This memo covers 16 films that contain ruthenium. For each one the table gives work function and surface energy, as calculated with PBEsol in Quantum ESPRESSO.

| crystal | crystal structure | film | work function (eV) | surface energy (J/m²) |
|---|---|---|---|---|
| Al4RuMo(010) | Cmmm | 4.2 Å | 3.46 | 1.4 |
| ZrRuN2(11-20) | R-3m | 4.9 Å | 4.09 | 3.2 |
| Al4RuOs(110) | C2/m | 11.8 Å | 4.39 | 2.6 |
| Co4Ru(001) | C2/m | 5.3 Å | 4.43 | 3.1 |
| Ni7RuSi4(100) | C2/m | 15.2 Å | 4.47 | 2.2 |
| RhRu(11-20) | R-3m | 8.0 Å | 4.48 | 3.1 |
| Co2RhRu2(11-20) | R3m | 7.8 Å | 4.49 | 2.9 |
| TaNbRu2(100) | P2/m | 9.0 Å | 4.51 | 2.5 |
| TiTaRu2(110) | Heusler | 6.6 Å | 4.66 | 2.6 |
| AlRu(110) | CsCl type | 6.3 Å | 4.81 | 2.5 |
| Al4Co3Ru(110) | P4/mmm | 4.1 Å | 4.81 | 2.6 |
| Al3CoRhRu(010) | Amm2 | 10.3 Å | 4.84 | 2.5 |
| CoRu3(001) | C2/m | 9.1 Å | 4.92 | 3.3 |
| RuSi(110) | CsCl type | 16.5 Å | 5.04 | 1.9 |
| NiRuSi4(101) | P4/mmm | 12.7 Å | 5.04 | 1.2 |
| IrRu(110) | P4/mmm | 3.8 Å | 5.40 | 3.5 |

Knowing the work function of a crystal here tells you little about its surface energy. The work function is largest for IrRu(110), at 5.40 eV, and smallest for Al4RuMo(010), at 3.46 eV.